Listed: distance to the site's neighbours, gap between filled and empty levels and change in volume per atom of 8 point defects in crystals that contain silicon. All values were calculated with PBE in Quantum ESPRESSO 7.5.

| crystal | crystal structure | defect | mean distance to neighbours (Å) | gap between filled and empty levels (eV) | change in volume (%) |
|---|---|---|---|---|---|
| Zr2HfSiO8 | Cmmm | V-doped, cell of 48 atoms | 2.0000 | 0.78 | -1.4 |
| ZrSiO4 | I4_1/a | Ta-doped, cell of 24 atoms | 2.1905 | 0.65 | -1.3 |
| Si13Ge3 | Cm | P-doped, cell of 32 atoms | 2.3688 | 0.00 | -0.7 |
| TiSiO4 | Pnc2 | V-doped, cell of 24 atoms | 1.9417 | 0.27 | -0.6 |
| Y2Si3N4O3 | P-42_1m | Ge-doped, cell of 48 atoms | 1.8463 | 2.84 | 1.0 |
| Si4GeC5 | I-4m2 | Sb-doped, cell of 50 atoms | 2.0865 | 0.00 | 1.1 |
| Si4Ge | R-3m | 12.5% As | 2.4847 | 0.00 | 2.3 |
| HfSiO4 | Cmmm | 25% Cl | 2.6571 | 0.00 | 28.7 |

Mean gap between filled and empty levels: 0.00 eV for the 3 crystals that contain germanium, 0.91 eV for all others. Crystals with a larger gap between filled and empty levels mostly have a smaller distance to the site's neighbours. An exception is V-doped Zr2HfSiO8: its gap between filled and empty levels is larger than that of V-doped TiSiO4 (0.78 eV against 0.27 eV), yet its distance to the site's neighbours is larger (2.0000 Å against 1.9417 Å).